The table lists the density, volume per atom, formation energy and density of states near the Fermi level of 6 crystals that contain scandium, calculated with SG4 in VASP.

| crystal | structure | density (g/cm³) | volume per atom (Å³) | formation energy (eV/atom) | DOS within 0.2 eV of the Fermi level (states/eV per atom) |
|---|---|---|---|---|---|
| Sc2AlGa | P4/mmm | 4.2 | 18.5 | -0.546 | 0.42 |
| ScTiN2 | R-3m | 5.0 | 10.1 | -1.935 | 0.31 |
| Sc2ZnGa | P4/mmm | 5.2 | 18.1 | -0.539 | 0.67 |
| Sc2GaCu | P4/mmm | 5.3 | 17.6 | -0.463 | 0.87 |
| Sc2GaAg | P4/mmm | 5.8 | 19.0 | -0.485 | 0.93 |
| ScHfN2 | R-3m | 9.3 | 11.2 | -2.020 | 0.22 |

In general, a higher density of states near the Fermi level went together with a higher formation energy, although not in every case. Against this tendency, the density of states near the Fermi level of Sc2GaAg (0.93 states/eV per atom) exceeded that of Sc2GaCu (0.87 states/eV per atom), while the formation energy of Sc2GaAg, at -0.485 eV/atom, was lower than that of Sc2GaCu, at -0.463 eV/atom. Of the crystals listed, Sc2GaAg had the highest density of states near the Fermi level (0.93 states/eV per atom) and ScHfN2 the lowest (0.22 states/eV per atom).